## The formation energy and maximum atomic spin moment of crystals of space group Cmcm

Here the calculated formation energy and maximum atomic spin moment are shown for 9 crystals of space group Cmcm. The values come from PBE calculations carried out in VASP. The mean atomic mass in the table is not a result of the calculations. It follows directly from the chemical formula.

```
crystal,formation energy (eV/atom),max. spin moment of an atom (μB),mean atomic mass (u)
V2Ni5Ge5,-0.17,0.0,63
Ga3Ni5Sn2,-0.32,0.0,74
Ba4CoPd4Si5,-0.53,0.0,84
V3NiC3,-0.07,0.0,35
Hf3Ni2Ge3,-0.70,0.0,109
Y5Fe2Co3Ge,-0.26,1.6,73
SrFe3Sn6,-0.12,1.7,97
Lu3Cr2Si3,-0.54,2.1,89
Lu3Cr2Ge3,-0.51,2.8,106
```

In this table, a higher mean atomic mass mostly goes along with a lower formation energy. This does not hold for SrFe3Sn6 and Ga3Ni5Sn2. Although SrFe3Sn6 has the higher mean atomic mass of the two (97 u against 74 u), its formation energy is higher, at -0.12 eV/atom against -0.32 eV/atom. Looking at the formation energy column, V3NiC3 comes out on top with -0.07 eV/atom and Hf3Ni2Ge3 at the bottom with -0.70 eV/atom.